Results for formation energy and band gap of crystals that contain indium

The following table gives the calculated formation energy and band gap of 6 crystals that contain indium. The calculations were carried out with PBE in GPAW 26.7.0. Unlike the other quantities, the mean atomic mass follows from the formula and is not a calculated result.

```
crystal	structure	formation energy (eV/atom)	mean atomic mass (u)	band gap (eV)
AlInAg2Te4	I-4	-0.33	108.49	0.5
ScInSn2	Heusler	-0.06	99.30	0.0
Y2Zn8InAg	Pmmm	-0.26	76.96	0.0
LiIn	Fd-3m	-0.28	60.88	0.0
NbInO4	Pban	-2.16	45.29	2.1
Sc4InN5	C2/m	-1.44	36.47	0.8
```

The formation energy and the band gap are broadly related in the opposite sense, a higher formation energy usually going with a smaller band gap.